Table of Young's modulus and maximum zone-centre phonon frequency without LO shift for crystals of space group F-43m that contain tin

I ran LDA calculations in SIESTA for 6 crystals of space group F-43m that contain tin, and the table collects their Young's modulus and maximum zone-centre phonon frequency without LO shift.

```
crystal    Young's modulus (GPa)  max. phonon at Γ, no LO shift (cm⁻¹)
BaSnSO6                   241.29                                   743
LiAlPtSn                   58.20                                   348
Mg4SiSnO8                 212.89                                   796
LiCdPtSn                   94.38                                   320
SiSn6O8                    54.98                                   836
LiAgPtSn                   68.45                                   348
```

Of all entries, SiSn6O8 has the highest maximum zone-centre phonon frequency without LO shift, at 836 cm⁻¹, and LiCdPtSn has the lowest, at 320 cm⁻¹. I see no clear relation between maximum zone-centre phonon frequency without LO shift and Young's modulus in this table. Averaged over the 3 crystals that contain platinum, the maximum zone-centre phonon frequency without LO shift is 339 cm⁻¹, against 792 cm⁻¹ for the rest. Keep in mind that some of these crystals exist only on paper. Whether all of them can be made is not something these calculations show.